**Electron affinity and band gap of single layers**

We calculated the electron affinity and band gap of 11 single layers with SCAN in GPAW. The results are collected in the table below. Before these calculations, the structures had been relaxed with PBE+D3(BJ), which is a different method.

```
crystal  electron affinity (eV)  band gap (eV)
HfTiS4                     5.69           0.66
ZrHfS4                     5.29           1.43
ZrS2                       5.30           1.46
PtSe2                      4.29           1.61
WSe2                       3.54           1.72
Cu2WS4                     4.12           1.77
InTe                       3.85           1.82
MoS2                       4.31           1.86
WS2                        3.96           1.97
GaSe                       3.65           2.45
SiS2                       3.11           3.68
```

The table shows a tendency for the electron affinity to decrease as the band gap increases. Some crystals do not fit this tendency. MoS2 and WSe2 do not follow this tendency. MoS2 has the larger band gap (1.86 eV against 1.72 eV), but its electron affinity is larger (4.31 eV against 3.54 eV). The mean electron affinity is 4.54 eV for the 7 crystals that contain sulfur and 3.83 eV for the crystals that do not. The electron affinity is largest for HfTiS4, at 5.69 eV, and smallest for SiS2, at 3.11 eV.